## Electronic permittivity and elastic constant C11 of crystals of four elements

For 13 crystals of four elements, the electronic permittivity and elastic constant C11 given below were calculated with PBEsol using VASP.

| crystal | structure | electronic relative permittivity | C11 (GPa) |
|---|---|---|---|
| CsKMgTe2 | P-4m2 | 4.9 | 29.19 |
| Na3CaLuSe4 | P-43m | 4.4 | 50.75 |
| CuSeCN | P6_3mc | 5.0 | 52.65 |
| La2HfPbO6 | R-3 | 5.2 | 211.18 |
| La2LuScO6 | P-6m2 | 4.3 | 226.41 |
| Ga3InCd2O8 | R-3m | 4.8 | 235.77 |
| Zn2InPN4 | I-4 | 6.0 | 245.78 |
| MgCdSn2O6 | R3 | 4.4 | 276.93 |
| ZrHfPb2O6 | P4/mmm | 6.8 | 286.51 |
| BaTi2PbO6 | Fm-3m | 7.7 | 314.03 |
| Sr2ZrPdO6 | Fm-3m | 6.3 | 360.39 |
| Sc2AlInN4 | R3m | 9.1 | 410.22 |
| TiSi4GeN8 | F-43m | 6.8 | 425.72 |

The electronic permittivity broadly follows the elastic constant C11: crystals whose elastic constant C11 is higher mostly have a higher electronic permittivity. La2LuScO6 departs from this: its elastic constant C11 is higher than that of CsKMgTe2 (226.41 GPa against 29.19 GPa), yet its electronic permittivity is lower (4.3 against 4.9). Calculations of this kind do not show whether all of these crystals can be made, and some exist only on paper.